Young's modulus, lattice parameter a and longitudinal speed of sound of crystals with the zinc-blende structure

The Young's modulus, lattice parameter a and longitudinal speed of sound given below were computed for 8 crystals with the zinc-blende structure at the AM05 level, with SIESTA used for all runs.

```
crystal  Young's modulus (GPa)   a (Å)  longitudinal speed of sound (km/s)
InSb                        55  6.5683                               3.560
InAs                        68  6.1406                               4.029
HgS                         54  5.9441                               3.563
InP                         84  5.9211                               4.802
AlP                        117  5.4892                               7.897
GaP                        133  5.4722                               6.162
InN                        130  5.0292                               5.294
BP                         359  4.5506                              11.289
```

The highest longitudinal speed of sound in the table is found for BP (11.289 km/s), and the lowest longitudinal speed of sound for InSb (3.560 km/s). On the whole, Young's modulus increases along with longitudinal speed of sound: where the longitudinal speed of sound is higher, the Young's modulus is usually higher too. An exception is found for HgS and InSb: HgS has the higher longitudinal speed of sound of the two (3.563 km/s against 3.560 km/s), yet its Young's modulus is lower (54 GPa against 55 GPa). The series BP 11.289 km/s, AlP 7.897 km/s, GaP 6.162 km/s, InP 4.802 km/s differs only in one element, taken from successive rows of the same group. The longitudinal speed of sound falls steadily along it. When only the 4 crystals that contain phosphorus are considered, the mean longitudinal speed of sound is 7.537 km/s. The rest average 4.111 km/s.